Each row is one of 15 films that contain scandium, with its electron affinity and ionisation energy as calculated with PBE in Quantum ESPRESSO 7.5. These calculations start from structures relaxed earlier with another method, namely PBEsol.

| crystal | crystal structure | film | electron affinity (eV) | ionisation energy (eV) |
|---|---|---|---|---|
| Sc4Ga3Bi2N9(10-10) | – | 8 Å, Bi at the surface | 4.00 | 4.2 |
| YScAlN3(11-20) | P3m1 | 9.5 Å | 2.18 | 3.2 |
| Sc2AlN3(100) | Cmc2_1 | 16.0 Å | 1.83 | 2.7 |
| Sc2Al8O15(0001) | – | 11 Å, Sc at the surface | 1.14 | 3.0 |
| Sc2GeTe3Se(100) | Imm2 | 8.6 Å | 4.16 | 4.5 |
| ScAl2N3(10-10) | – | 8 Å, Sc at the surface | 1.97 | 3.6 |
| Sc3AlInN5(110) | I4mm | 8.9 Å | 2.96 | 3.8 |
| YSc2N3(110) | I4/mmm | 9.3 Å | 3.15 | 3.2 |
| ScGa3O6(0001) | – | 9 Å, Sc at the surface | 1.39 | 3.8 |
| ScAlIn2N4(110) | – | 9 Å, Al at the surface | 4.05 | 4.3 |
| ScInN2(110) | – | 9 Å, Sc at the surface | 3.65 | 3.8 |
| Sc2GaN3(10-10) | – | 8 Å, Sc at the surface | 3.36 | 4.2 |
| YSc4N5(110) | C2/m | 9.1 Å | 2.81 | 3.4 |
| ScN(001) | rock salt | 4.5 Å | 2.83 | 3.3 |
| Sc2O3(0001) | P-3m1 | 5.6 Å | 3.08 | 7.1 |

Most of the time, the crystal with the larger electron affinity is also the one with the higher ionisation energy. Not every pair fits. With 3.15 eV, YSc2N3(110) has a larger electron affinity than ScGa3O6(0001) (1.39 eV), and still its ionisation energy of 3.2 eV is lower than that of ScGa3O6(0001), 3.8 eV. The 11 crystals that contain nitrogen have a mean ionisation energy of 3.6 eV, and the rest a mean of 4.6 eV.